### Calculated minimum optical phonon frequency, Young's modulus and bulk modulus of crystals that contain platinum

The table below lists the minimum optical phonon frequency, Young's modulus and bulk modulus of 13 crystals that contain platinum. I calculated all values with MACE-MPA-0 in MACE.

| crystal | structure | min. optical phonon at Γ (cm⁻¹) | Young's modulus (GPa) | bulk modulus (GPa) |
|---|---|---|---|---|
| TiPt2SnS8 | C2/m | -76.20 | 53 | 42.4 |
| Co3PtTe4 | P2/m | -48.25 | 89 | 96.4 |
| Al10Ni3PtRh | Pm | 37.08 | 148 | 124.8 |
| AlIn5Pt3 | P3m1 | 38.79 | 67 | 84.9 |
| Cu2AgPt | P2 | 47.84 | 121 | 143.1 |
| Zr4NiPt3Ge4 | R3m | 50.19 | 154 | 163.6 |
| PdPt2RuSi2Ge2 | Pm | 63.78 | 169 | 166.7 |
| MnFe3Ni5Pt3 | Pmmm | 74.86 | 240 | 204.6 |
| AlPtW6 | Pm-3 | 76.95 | 325 | 325.5 |
| PdPtRu2Si4 | Pm | 87.08 | 214 | 177.0 |
| TiCoPtRu | Pmmm | 109.97 | 273 | 221.3 |
| Cu2AgPt | I-4m2 | 116.75 | 92 | 136.6 |
| In2Pt | antifluorite | 126.85 | 74 | 81.5 |

A higher bulk modulus tends to come with a higher Young's modulus here, although the pattern is not strict. Compare AlIn5Pt3 with In2Pt: with bulk modulus values of 84.9 GPa and 81.5 GPa, the bulk modulus of AlIn5Pt3 is higher. Its Young's modulus, however, is lower, at 67 GPa against 74 GPa. Among the 3 crystals that contain ruthenium, the Young's modulus averages 219 GPa. The remaining crystals average 136 GPa.

In the table of phonon frequencies, a negative entry stands for an imaginary frequency. When I see one, I take it to mean that the structure is not stable in this form.